### Table of formation energy and volume per atom for crystals that contain niobium

7 crystals that contain niobium listed. Their formation energy and volume per atom were calculated with PBEsol, run in VASP. The mean atomic mass column comes from the formula, not from the calculations.

```
crystal    structure  formation energy (eV/atom)  volume per atom (Å³)  mean atomic mass (u)
Ta5NbN6           R3                     -0.9125                12.816                 90.14
NbAlSn2O6       Amm2                     -2.2178                12.278                 45.33
Zr2HfNbO8      I-42m                     -3.2816                10.893                 48.49
Nb5N6       P6_3/mcm                     -1.3356                10.882                 49.87
Hf2NbO6        P-3m1                     -3.2137                10.406                 60.65
ZrNb4AlN6       P3m1                     -1.3202                10.404                 47.82
Nb2V2N5           Cm                     -1.1749                10.056                 39.75
```

Checked volume per atom against formation energy. No clear relation in this set. Zr2HfNbO8 and Nb5N6 have nearly the same volume per atom (10.893 Å³ and 10.882 Å³). Their formation energies differ clearly: -3.2816 eV/atom and -1.3356 eV/atom.

Largest value of formation energy is for Ta5NbN6 (-0.9125 eV/atom). Smallest is for Zr2HfNbO8 (-3.2816 eV/atom). Split the table. The 3 crystals that contain oxygen have a mean formation energy of -2.9044 eV/atom. The remaining ones have -1.1858 eV/atom.

These calculations do not show whether all of these crystals can be made. Some exist only on paper.